The values below are calculated with PBE0 in VASP and cover the maximum gap near the Fermi level and maximum atomic spin moment of 6 point defects in crystals that contain potassium. The structures come from a prior relaxation with r2SCAN.

```
crystal,crystal structure,defect,max. gap near the Fermi level (eV),max. spin moment of an atom (μB)
KSnP,P6_3mc,"Sn vacancy, cell of 23 atoms",0.5,0.27
KAlSiO4,P6_3,"Fe-doped, cell of 42 atoms",2.6,3.45
K3NbO8,I-42m,16.7% Ca,3.5,0.46
KFeCl4,P2_1/c,"O interstitial, cell of 25 atoms",3.9,4.02
K2MoO4,spinel,25% V,4.2,0.27
KMgF3,cubic perovskite,25% Cu,5.3,0.80
```

No consistent trend links the maximum gap near the Fermi level to the maximum atomic spin moment among the crystals listed.